We calculated the density and volume per atom of 10 crystals of space group P6/mmm that contain silicon with PBE. The calculations were run in the unnamed plane-wave code, and the results are collected in the table below. Unlike the other columns, the mean atomic mass was not calculated but simply taken from the formula.

```
crystal   density (g/cm³)  volume per atom (Å³)  mean atomic mass (u)
Pd3PtSi               8.7                 20.71                   108
HfSi4                 4.0                 23.88                    58
ScSi2                 3.3                 16.94                    34
Al3Pd2Si              3.1                 28.28                    54
Si5S                  3.1                 15.33                    29
SiC2F                 2.9                 10.29                    18
Si3B2                 2.8                 12.43                    21
Si5Se                 2.5                 24.28                    37
SiC4                  2.2                 11.23                    15
Si5O                  2.2                 20.03                    26
```

The volume per atom ranges from 10.29 Å³ for SiC2F to 28.28 Å³ for Al3Pd2Si. The volume per atom and the mean atomic mass tend to go together here. Where the volume per atom is larger, the mean atomic mass is mostly higher as well. Al3Pd2Si and Pd3PtSi show an exception. The volume per atom is larger for Al3Pd2Si (28.28 Å³, against 20.71 Å³ for Pd3PtSi), yet the mean atomic mass of Al3Pd2Si is lower: 54 u against 108 u. The series Si5O 20.03 Å³, Si5S 15.33 Å³, Si5Se 24.28 Å³ replaces one element by the next member of its group at each step. The volume per atom does not move the same way throughout.